This table collects calculated substitution energy and change in volume per atom for 13 point defects in crystals that contain oxygen, obtained with PBEsol as implemented in the unnamed code.

```
crystal    crystal structure                      defect  substitution energy (eV)  change in volume (%)
IrO2                P4_2/mnm  Er-doped, cell of 24 atoms                    -5.162                 3.892
Ba2CuO3                 Immm   F-doped, cell of 30 atoms                    -1.477                 1.465
BiFeO3                   R3c   K-doped, cell of 40 atoms                    -0.662                -1.529
BaWO4                 I4_1/a  Ca-doped, cell of 24 atoms                     0.517                -5.484
Y2O3                    Ia-3  Ce-doped, cell of 40 atoms                     1.126                 0.909
SiO2                  P3_221  Yb-doped, cell of 27 atoms                     3.229                 8.593
TiO2                  rutile  Mo-doped, cell of 48 atoms                     4.018                 0.555
La2O3                  P-3m1   V-doped, cell of 45 atoms                     4.184                -0.700
Na2BiSbO4                 C2   N-doped, cell of 32 atoms                     4.435                -0.141
SnO2                    Pbcn   P-doped, cell of 24 atoms                     5.336                 7.829
LaAlO3                  R-3c  Ta-doped, cell of 40 atoms                     7.327                -0.045
CaCdC2O6                 R-3  Ag-doped, cell of 40 atoms                     7.687                -0.711
SrTiO3                I4/mcm  Re-doped, cell of 40 atoms                    10.588                -1.116
```

No clear connection between substitution energy and change in volume per atom appears in these data. For substitution energy, the extremes are Re-doped SrTiO3 with 10.588 eV and Er-doped IrO2 with -5.162 eV.